We calculated the change in volume per atom and density of states near the Fermi level of 10 point defects in crystals that contain carbon with r2SCAN, using VASP. The results are given in the table.

```json
[
  {"crystal": "ZrNbCN", "crystal structure": "P3m1", "defect": "25% O", "change in volume (%)": 0.229, "DOS within 0.4 eV of the Fermi level (states/eV per atom)": 0.3},
  {"crystal": "Si8Ge7C", "crystal structure": "Amm2", "defect": "14.3% Sb", "change in volume (%)": 2.927, "DOS within 0.4 eV of the Fermi level (states/eV per atom)": 0.1},
  {"crystal": "Ti2CN", "crystal structure": "R-3m", "defect": "25% W", "change in volume (%)": 1.358, "DOS within 0.4 eV of the Fermi level (states/eV per atom)": 0.3},
  {"crystal": "Zr2Hf2WC5", "crystal structure": "R-3m", "defect": "20% N", "change in volume (%)": -1.555, "DOS within 0.4 eV of the Fermi level (states/eV per atom)": 0.2},
  {"crystal": "WSiC2", "crystal structure": "R3m", "defect": "25% Ga", "change in volume (%)": 2.480, "DOS within 0.4 eV of the Fermi level (states/eV per atom)": 0.3},
  {"crystal": "WMo2C3", "crystal structure": "P-6m2", "defect": "25% Nb", "change in volume (%)": 1.740, "DOS within 0.4 eV of the Fermi level (states/eV per atom)": 0.3},
  {"crystal": "Si3C", "crystal structure": "C2/m", "defect": "B-doped, cell of 32 atoms", "change in volume (%)": 0.237, "DOS within 0.4 eV of the Fermi level (states/eV per atom)": 0.1},
  {"crystal": "MoSiC2", "crystal structure": "P-4m2", "defect": "25% B", "change in volume (%)": 3.711, "DOS within 0.4 eV of the Fermi level (states/eV per atom)": 0.6},
  {"crystal": "Hf2Ta2CN3", "crystal structure": "P-6m2", "defect": "W-doped, cell of 32 atoms", "change in volume (%)": -0.699, "DOS within 0.4 eV of the Fermi level (states/eV per atom)": 0.3},
  {"crystal": "Zr2Ti2CN3", "crystal structure": "R-3m", "defect": "H-doped, cell of 32 atoms", "change in volume (%)": 0.008, "DOS within 0.4 eV of the Fermi level (states/eV per atom)": 0.3}
]
```

Of all entries, MoSiC2 with 25% B has the largest change in volume per atom (3.711 %). Zr2Hf2WC5 with 20% N has the smallest (-1.555 %). In this set, the density of states near the Fermi level does not follow the change in volume per atom in any clear way. The 4 crystals that contain silicon have a mean change in volume per atom of 2.339 %. The others have a mean of 0.180 %.